# Outward shift of the neighbours and defect formation energy of point defects in crystals that contain tellurium

All values in the following table come from PBEsol calculations in GPAW and give the outward shift of the neighbours and defect formation energy of 19 point defects in crystals that contain tellurium.

```
crystal      crystal structure                                                               defect  mean outward shift of neighbours (Å)  defect formation energy (eV)
ScAlTeC                    R3m                                         Al vacancy, cell of 27 atoms                                 0.537                           3.4
Sr2Li2TeC               Pmn2_1                          Li vacancy (11-fold site), cell of 23 atoms                                 0.211                           1.1
MnBi2Te4                     –                   Te vacancy (next to 3 Mn), sheet, cell of 27 atoms                                 0.166                           2.2
PbBi2Te4                     –                                  Bi vacancy, sheet, cell of 27 atoms                                 0.158                           2.2
Zn4TeSe2S                   Pm                    Te-on-Se antisite (site 1 of 2), cell of 32 atoms                                 0.123                           0.6
Ge6TeSe2S3                P3m1                    Te-on-Se antisite (site 1 of 2), cell of 36 atoms                                 0.087                           0.5
Cd4TeSeS2                  R3m                     Se-on-S antisite (site 2 of 2), cell of 32 atoms                                 0.079                           0.1
BiSbTe2Se                    –                           Te-on-Bi antisite, sheet, cell of 20 atoms                                 0.027                           1.2
HfTeSe                       –                           Te-on-Se antisite, sheet, cell of 36 atoms                                 0.026                           0.8
GeTe                 rock salt                                         Ge vacancy, cell of 31 atoms                                 0.005                           0.6
Pb2TeSe                   C2/m                    Pb-on-Te antisite (site 2 of 2), cell of 24 atoms                                −0.051                           2.1
BiSb3Te6                     –             Sb-on-Te antisite (site 3 of 6), sheet, cell of 20 atoms                                −0.060                           1.0
Bi3SbTe4Se2                  –             Te-on-Bi antisite (site 2 of 3), sheet, cell of 20 atoms                                −0.078                           1.4
GeBi2Te4                     –                   Te vacancy (next to 3 Bi), sheet, cell of 27 atoms                                −0.100                           1.2
TiRuTe            half-Heusler                                  Ru-on-Te antisite, cell of 24 atoms                                −0.103                           4.1
Zn2TeSe                     Pm                           Zn vacancy (site 1 of 6), cell of 23 atoms                                −0.153                           2.4
BiSbTe3                      –          Te vacancy (next to 4 Bi and 2 Sb), sheet, cell of 19 atoms                                −0.155                           1.8
BeGeTeC             I2_12_12_1  Te vacancy, +3% biaxial strain in the (010) plane, cell of 31 atoms                                −0.205                           0.5
Zn4TeSeS2                 P3m1                           Te vacancy (site 1 of 2), cell of 47 atoms                                −0.387                           1.9
```

Looking at the defect formation energy, the values span from 0.1 eV for the Se-on-S antisite in Cd4TeSeS2 to 4.1 eV for the Ru-on-Te antisite in TiRuTe. In this table the outward shift of the neighbours and the defect formation energy show no clear relation to each other. If we separate out the 4 crystals that contain germanium, their mean defect formation energy is 0.7 eV, against 1.8 eV for the remainder of the table. All defects here are neutral, and the energies are given for atoms exchanged with the pure elements.